Calculations with Quantum ESPRESSO at the LDA level yielded the volume per atom and density reported below for 13 crystals of two elements. The mean atomic mass requires no calculation, as it is fixed by the chemical formula.

```
crystal             volume per atom (Å³)  density (g/cm³)  mean atomic mass (u)
ZrS (P4/nmm)                       16.94            6.044                    62
Nb2C (CdI2 type)                   13.57            8.068                    66
SnO2 (P3_221)                      14.73            5.663                    50
LiPt3 (Cu3Au type)                 13.69           17.956                   148
WMo4 (I4/m)                        15.11           12.474                   114
BaSi2 (P4_332)                     24.13            4.439                    64
SiSn (Pmma)                        26.00            4.688                    73
TaPt (P4/nmm)                      16.09           19.406                   188
Al2Mo (P4/mmm)                     18.31            4.532                    50
NbTe2 (CdI2 type)                  24.86            7.752                   116
YIn3 (Cu3Au type)                  22.94            7.844                   108
LiGa3 (Cu3Au type)                 15.20            5.903                    54
CaB6 (Pm-3m)                        9.79            2.543                    15
```

- The density is highest for TaPt (19.406 g/cm³) and lowest for CaB6 (2.543 g/cm³).
- Across the table, the mean atomic mass generally follows the density: where the density is higher, the mean atomic mass is usually higher too.
- This trend does not hold for every pair, however. Of ZrS and SiSn, ZrS has the higher density (6.044 g/cm³ against 4.688 g/cm³), yet its mean atomic mass (62 u) is lower than that of SiSn (73 u).
- That SiSn is less dense than ZrS even though its atoms are heavier is explained by the space they occupy, namely 26.00 Å³ per atom against 16.94 Å³ for ZrS.
- A further exception concerns SnO2 and BaSi2: although SnO2 has the higher density (5.663 g/cm³ against 4.439 g/cm³), its mean atomic mass of 50 u is lower than the 64 u found for BaSi2.
- The volume per atom accounts for the order of the densities. With 24.13 Å³ against 14.73 Å³, the atoms of BaSi2 occupy more space than those of SnO2, which makes BaSi2 the less dense crystal despite its heavier atoms.